Computed transverse speed of sound and volume per atom of crystals that contain indium

The transverse speed of sound and volume per atom given here for 17 crystals that contain indium came from SevenNet-0 calculations run in SevenNet 0.13.0. The mean atomic mass in the table was not a result of the calculations but followed from the formula.

```
crystal              transverse speed of sound (km/s)  mean atomic mass (u)  volume per atom (Å³)
In4Bi3As (P-43m)                                 1.24                 145.1                37.625
InAg3 (Cu3Au type)                               1.11                 109.6                19.032
AlIn2Sb2As (P3m1)                                1.66                  95.8                32.131
InNiCuAg (Pmmm)                                  1.69                  86.2                15.270
Ce2InO2 (I4/mmm)                                 2.33                  85.4                21.123
Al2In3As5 (Imm2)                                 2.16                  77.3                26.995
MnInNi2 (P4_2/mmc)                               1.76                  71.8                14.058
Ga3InAs2P2 (Fmm2)                                2.42                  67.0                23.392
TaInO4 (P2/c)                                    2.75                  60.0                12.531
In3SbO6 (R3)                                     2.47                  56.2                13.710
Al2In3P5 (Imm2)                                  2.80                  55.3                23.917
AlGaIn2S6 (Cm)                                   2.28                  51.9                21.922
AlIn3O6 (R32)                                    3.09                  46.7                12.060
ScAlGaInS6 (R3)                                  2.61                  44.9                20.018
AlInCu2O4 (C2/m)                                 2.89                  41.6                12.265
Mg2In2CdSiO8 (Cm)                                2.85                  39.1                12.434
Mg3ScAl3In2O12 (Cm)                              3.76                  29.5                11.404
```

- The transverse speed of sound ranged from 1.11 km/s for InAg3 to 3.76 km/s for Mg3ScAl3In2O12.
- In most pairs of crystals, the one with the higher transverse speed of sound had the lower mean atomic mass.
- Not every pair followed it. TaInO4 had a higher transverse speed of sound than AlGaIn2S6 (2.75 km/s against 2.28 km/s), but a mean atomic mass of 60.0 u, which was higher than the 51.9 u of AlGaIn2S6.
- Another exception was found for Ce2InO2, which had a higher transverse speed of sound than MnInNi2 (2.33 km/s and 1.76 km/s) but a mean atomic mass that was higher (85.4 u and 71.8 u).
- The 7 crystals that contain oxygen averaged 2.88 km/s in transverse speed of sound, while all other crystals averaged 1.97 km/s.